## Calculated formation energy and maximum atomic spin moment of crystals that contain cobalt

For 10 crystals that contain cobalt, the formation energy and maximum atomic spin moment were calculated with PBE, using VASP, and the results are collected in the following table. The mean atomic mass is not a result of the calculations but follows directly from the chemical formula.

\begin{tabular}{lrrr}
\hline
crystal & formation energy (eV/atom) & mean atomic mass (u) & max. spin moment of an atom (μB) \\
\hline
TiCo2WO8 (Amm2) & -1.670 & 40 & 2.85 \\
Y11Co4Bi9 (Cmmm) & -0.493 & 129 & 0.01 \\
Hf3Co3Sb4 (I-43d) & -0.448 & 120 & 0.05 \\
Sc5Co2C7 (Cmmm) & -0.323 & 30 & 0.00 \\
TiCoRuW (P4mm) & -0.180 & 98 & 0.84 \\
Ti4CoNiCu2 (P4mm) & -0.175 & 55 & 1.02 \\
VZnFeCo (P-43m) & -0.140 & 58 & 0.00 \\
CoBiSb (P2\_1/c) & -0.044 & 130 & 0.00 \\
Sr3Co11B4 (P6/mmm) & -0.032 & 53 & 1.83 \\
CoCuAu2Pd2 (Pm) & 0.057 & 122 & 1.97 \\
\hline
\end{tabular}

For the crystals listed here, the mean atomic mass cannot be predicted from the maximum atomic spin moment in any clear way. A mean maximum atomic spin moment of 1.57 μB is obtained for the 3 crystals that contain titanium, and one of 0.55 μB for the rest.